**Computed values of band gap and density for crystals of space group P-62m that contain oxygen**

Calculations with PBE in VASP give the band gap and density listed below for 8 crystals of space group P-62m that contain oxygen. With PBE, volumes are typically a little larger than measured, and densities correspondingly a little too low. Calculations of this kind do not show whether all of these crystals can be made, and some of them exist only on paper.

```
crystal   band gap (eV)  density (g/cm³)
LiO                 1.8            2.278
KO                  2.1            2.417
NaO                 1.8            2.524
Sr2H3NO6            2.8            3.424
Na4Te6CO            0.0            4.144
Li4Te6CO            0.0            4.809
Na2OsO4             0.2            5.743
Ag4Te6CO            0.0            6.814
```

The table shows a tendency for the band gap to be smaller in crystals whose density is higher. An exception is found in Sr2H3NO6 and LiO: although the density of Sr2H3NO6 is higher (3.424 g/cm³ against 2.278 g/cm³), its band gap is larger than that of LiO (2.8 eV against 1.8 eV). For the 3 crystals that contain tellurium, the band gap averages 0.0 eV. The other crystals average 1.7 eV.